**Computed volume per atom, Poisson's ratio, shear modulus and longitudinal speed of sound for a set of crystals that contain germanium**

For 8 crystals that contain germanium, the table gives the volume per atom, Poisson's ratio, shear modulus and longitudinal speed of sound as calculated with PET-MAD-S 1.6. The calculations were run in UPET.

```
crystal           volume per atom (Å³)  Poisson's ratio  shear modulus (GPa)  longitudinal speed of sound (km/s)
WGeO4 (Cmmm)                     10.20            0.272                142.2                                7.23
GeSnO4 (Cmmm)                    10.68            0.272                118.9                                7.58
Si5GePbC5 (Cm)                   13.05            0.220                105.8                                7.61
Mg4SiGe3N8 (P1)                  11.46            0.249                 97.4                                8.41
Ta2GeC (R-3m)                    14.24            0.324                 65.6                                4.40
ThGeSe (I4/mmm)                  24.27            0.248                 54.9                                4.32
SiGe (R3)                        19.42            0.195                 53.8                                5.74
Cd4GeSn3As8 (C2)                 27.59            0.312                 23.8                                3.96
```

As a general tendency, the volume per atom and the shear modulus move in opposite directions: crystals whose volume per atom is larger usually have a lower shear modulus. This does not hold for Si5GePbC5 and Mg4SiGe3N8. Although Si5GePbC5 has the larger volume per atom of the two (13.05 Å³ against 11.46 Å³), its shear modulus is higher, at 105.8 GPa against 97.4 GPa. At 27.59 Å³, the volume per atom of Cd4GeSn3As8 is the largest in this set, while WGeO4 has the smallest volume per atom, 10.20 Å³.